Below we give the minimum direct gap and formation energy for 8 crystals of four elements, as calculated with PW91 in SIESTA. We obtain the mean atomic mass from the chemical formula, not from the calculations.

```
crystal     structure  minimum direct gap (eV)  mean atomic mass (u)  formation energy (eV/atom)
Sr2HfSnO6        I4/m                     3.64                 56.84                      -2.878
HfTi2Pb3O9       Pmm2                     2.40                 69.32                      -2.505
Sc2Al3GaN6       P3m1                     1.97                 27.05                      -1.465
Ba2HfPbO6       Fm-3m                     1.58                 75.63                      -2.613
AlIn2BN4          I-4                     1.47                 40.43                      -0.624
SrHgPI           Pmm2                     1.14                111.52                      -0.879
MgPb2TeSe2       Imm2                     1.04                120.71                      -0.731
AlInB2N4         P3m1                     0.90                 27.43                      -0.540
```

The highest formation energy belongs to AlInB2N4 (-0.540 eV/atom) and the lowest formation energy to Sr2HfSnO6 (-2.878 eV/atom). A higher formation energy mostly goes with a smaller minimum direct gap in this set. One exception is HfTi2Pb3O9: its formation energy is higher than that of Ba2HfPbO6 (-2.505 eV/atom against -2.613 eV/atom), yet its minimum direct gap is larger (2.40 eV against 1.58 eV).